## Table of lattice parameter c and formation energy for crystals of space group I2_12_12_1

For each of 7 crystals of space group I2_12_12_1, the lattice parameter c and formation energy were calculated with mBEEF in VASP and entered in the table below.

| crystal | c (Å) | formation energy (eV/atom) |
|---|---|---|
| CdSiSbAs | 11.5143 | -0.06 |
| ZnGeSbP | 11.5475 | -0.07 |
| CdSiAsP | 10.7181 | -0.22 |
| MgSiSbAs | 11.3332 | -0.23 |
| MgSiAsP | 10.4819 | -0.47 |
| CaSiAsP | 8.2980 | -0.71 |
| LiGaSeS | 10.6431 | -1.10 |

On the whole, the formation energy is higher where the lattice parameter c is larger. ZnGeSbP and CdSiSbAs do not fit the pattern. With 11.5475 Å, ZnGeSbP has a larger lattice parameter c than CdSiSbAs with 11.5143 Å, yet the formation energy of ZnGeSbP (-0.07 eV/atom) is lower than that of CdSiSbAs (-0.06 eV/atom). A mean formation energy of -0.12 eV/atom is found for the 3 crystals that contain antimony, and of -0.62 eV/atom for the rest.